# Calculated surface energy, electron affinity, mean nearest-neighbour distance and minimum direct gap across films with (010) faces

The table lists the surface energy, electron affinity, mean nearest-neighbour distance and minimum direct gap of 12 films with (010) faces, which we calculate with PBEsol in VASP 6.6.1.

| crystal | crystal structure | film | surface energy (J/m²) | electron affinity (eV) | mean nearest-neighbour distance (Å) | minimum direct gap (eV) |
|---|---|---|---|---|---|---|
| ZnBi(010) | Pbca | 7.9 Å | 0.16 | 4.14 | 2.70 | 0.503 |
| CdHg2Te3(010) | Imm2 | 13.8 Å | 0.18 | 4.46 | 2.78 | 0.563 |
| Sc2GeTe3Se(010) | Imm2 | 8.7 Å | 0.39 | 4.24 | 2.69 | 0.663 |
| CuAgS(010) | Cmcm | 10.1 Å | 0.42 | 4.54 | 2.26 | 0.826 |
| ZrTiO4(010) | P2_1/m | 7.7 Å | 0.51 | 3.64 | 1.86 | 3.789 |
| GaIn2As2P(010) | Imm2 | 8.3 Å | 0.62 | 4.09 | 2.50 | 0.805 |
| Al3As2P(010) | Cc | 17.9 Å | 0.90 | 4.56 | 2.39 | 1.316 |
| Sc3In2N5(010) | Immm | 6.8 Å | 1.11 | 2.83 | 2.22 | 1.206 |
| MgZnO2(010) | Cm | 8.2 Å | 1.27 | 3.64 | 1.92 | 2.058 |
| InAlN2(010) | Pna2_1 | 6.6 Å | 1.86 | 4.30 | 1.90 | 1.290 |
| AlBN2(010) | Cm | 5.3 Å | 1.94 | 3.13 | 1.53 | 1.974 |
| HfO2(010) | P2_12_12 | 5.1 Å | 2.68 | 1.80 | 1.96 | 2.180 |

The minimum direct gap ranges from 0.503 eV for ZnBi(010) to 3.789 eV for ZrTiO4(010). A larger minimum direct gap tends to go with a smaller mean nearest-neighbour distance in this set.

An exception is Al3As2P(010), whose minimum direct gap of 1.316 eV is larger than that of Sc3In2N5(010) (1.206 eV), while its mean nearest-neighbour distance, 2.39 Å, is larger than that of Sc3In2N5(010), 2.22 Å. A similar exception appears for HfO2(010) and InAlN2(010): the minimum direct gap of HfO2(010) is larger than that of InAlN2(010) (2.180 eV against 1.290 eV), but the mean nearest-neighbour distance of HfO2(010) is larger (1.96 Å against 1.90 Å).